The table lists the densities of states near the Fermi level of 13 crystals that contain indium, calculated with PBEsol in GPAW. The geometries used here had been relaxed with r2SCAN. Mean atomic masses come from the chemical formulas, not from the calculations.

```
crystal	structure	mean atomic mass (u)	DOS within 0.2 eV of the Fermi level (states/eV per atom)
Be3InAs2P	P-6m2	46.1	0.29
InB2Sb3	Imm2	83.6	0.08
Be3InBi2P	P-6m2	84.4	0.35
Be4InAu3	R3	92.7	0.22
InAgSe2	I4/mcm	95.2	0.03
GaIn2Sb2As	Imm2	103.0	0.56
InCuAg4Sn2	Pm	105.9	0.30
GaInSb2	R-3m	107.0	0.58
InPd	P-3m1	110.6	0.43
In3Ag3Sn2	Pmm2	113.2	0.37
InAu2Sb3	Imm2	145.7	0.45
InAu	P-3m1	155.9	0.40
InPt3	Cu3Au type	175.0	0.78
```

As a rule, the mean atomic mass is higher where the density of states near the Fermi level is higher, with some exceptions. Compared with In3Ag3Sn2, GaIn2Sb2As has the higher density of states near the Fermi level (0.56 states/eV per atom against 0.37 states/eV per atom) and still the lower mean atomic mass (103.0 u against 113.2 u). The density of states near the Fermi level ranges from 0.03 states/eV per atom for InAgSe2 to 0.78 states/eV per atom for InPt3.